### Band gap and ionisation energy in films with (100) faces, computed values

Below are band gap and ionisation energy for 16 films with (100) faces. All numbers come from HSE06@PBE calculations run in GPAW. All calculations start from structures relaxed with r2SCAN.

```
crystal          crystal structure              film  band gap (eV)  ionisation energy (eV)
RbO(100)                      Immm            10.4 Å           2.44                    3.37
Zn4TeSe2S(100)               I-42m            14.2 Å           1.37                    5.08
Ga5As2P3(100)                   C2            17.5 Å           1.67                    5.09
Al2GaSb2As(100)               Imm2            10.7 Å           1.30                    5.24
GeSiC2(100)                  P-4m2  11.0 Å, H-capped           2.78                    5.24
InCl(100)                     Cmcm             6.4 Å           2.49                    5.71
AlGa2P3(100)                    C2            17.3 Å           1.84                    5.87
YOF(100)                    P4/nmm             5.7 Å           4.79                    5.92
Cd3Se2S(100)                  Imm2             8.6 Å           2.26                    6.39
Cd3SeS2(100)                  Imm2             4.2 Å           2.92                    6.52
GaAlN2(100)                 Pca2_1            13.6 Å           3.48                    6.53
MgCd2S3(100)                Pmn2_1             8.2 Å           3.10                    6.86
ZrO2(100)                 P4_2/nmc            10.8 Å           5.41                    7.02
Zn2CdO3(100)                Cmc2_1            10.1 Å           2.36                    7.69
TaAlO4(100)                   C2/m             5.8 Å           6.31                    8.86
SiO2(100)                 I4_1/amd             3.5 Å           7.02                    9.44
```

Crystals with a higher ionisation energy mostly have a larger band gap as well, though not in every case. Not every pair fits. Zn2CdO3(100) has 7.69 eV for the ionisation energy and YOF(100) has 5.92 eV, but the band gap of Zn2CdO3(100) (2.36 eV) is smaller than that of YOF(100) (4.79 eV). Here too the tendency breaks down. With 6.39 eV, Cd3Se2S(100) has a higher ionisation energy than GeSiC2(100) (5.24 eV). Its band gap of 2.26 eV is nonetheless smaller than the 2.78 eV found for GeSiC2(100). For AlGa2P3(100) the ionisation energy is 5.87 eV and for YOF(100) it is 5.92 eV, nearly equal. The band gap, however, is 1.84 eV for AlGa2P3(100) and 4.79 eV for YOF(100).